**The maximum zone-centre phonon frequency without LO shift and volume per atom of crystals of space group I4/mmm that contain oxygen**

Using rigid-ion Morse as implemented in LAMMPS 22 Jul 2025, the maximum zone-centre phonon frequency without LO shift and volume per atom were computed for 15 crystals of space group I4/mmm that contain oxygen. The table summarizes these values.

| crystal | max. phonon at Γ, no LO shift (cm⁻¹) | volume per atom (Å³) |
|---|---|---|
| Sr2SiO4 | 798.11 | 12.5 |
| Ca2SiO4 | 844.00 | 11.0 |
| Mg4MnO5 | 682.84 | 9.8 |
| Mg2ZnO3 | 653.49 | 9.4 |
| Ba2SnO4 | 680.82 | 16.4 |
| Zr2GeO6 | 906.41 | 10.4 |
| Mg3Zr2O7 | 945.97 | 13.4 |
| Sr2ZrO4 | 916.26 | 15.8 |
| Sr2TiO4 | 690.93 | 13.8 |
| Ca3Zr2O7 | 948.32 | 14.3 |
| Zn2SiO4 | 884.22 | 9.5 |
| Ba2GeO4 | 675.98 | 14.6 |
| CaZn2O3 | 680.87 | 11.0 |
| Ca2ZrO4 | 977.98 | 14.6 |
| Sr2SnO4 | 752.30 | 15.0 |

The volume per atom ranges from 9.4 Å³ for Mg2ZnO3 to 16.4 Å³ for Ba2SnO4. Knowing the volume per atom of a crystal in this table does not allow a reliable guess at its maximum zone-centre phonon frequency without LO shift. Little separates Mg2ZnO3 and Zn2SiO4 in volume per atom (9.4 Å³ and 9.5 Å³), but their maximum zone-centre phonon frequency without LO shift clearly differs, at 653.49 cm⁻¹ and 884.22 cm⁻¹ respectively.